# Calculated formation energy and net spin moment per atom of crystals that contain iron

What follows is a table of 10 crystals that contain iron together with their formation energy and net spin moment per atom, each value calculated with PBEsol in GPAW 26.7.0.

```
crystal               formation energy (eV/atom)  net moment per atom (μB)
Fe2Ni (C2/m)                               0.052                     0.000
FeNi3B4 (Cm)                              -0.344                     0.052
Nb2MnFe (P4/mmm)                          -0.113                     0.180
CrAlFe2 (Heusler)                         -0.186                     0.235
Ta4FeS8 (F-43m)                           -0.967                     0.318
InFeCuMo (P4mm)                            0.350                     0.531
MnFePb4Te2Se4 (P3m1)                      -0.248                     0.735
YFe2 (cubic Laves)                        -0.098                     0.961
FeCo2Ni3Pd2 (Pm)                           0.046                     1.106
CdFe2Co4Si (R-3m)                         -0.113                     1.254
```

No clear connection between the net spin moment per atom and the formation energy can be seen in these results. Among all entries, InFeCuMo shows the highest formation energy and Ta4FeS8 the lowest formation energy, with values of 0.350 eV/atom and -0.967 eV/atom respectively.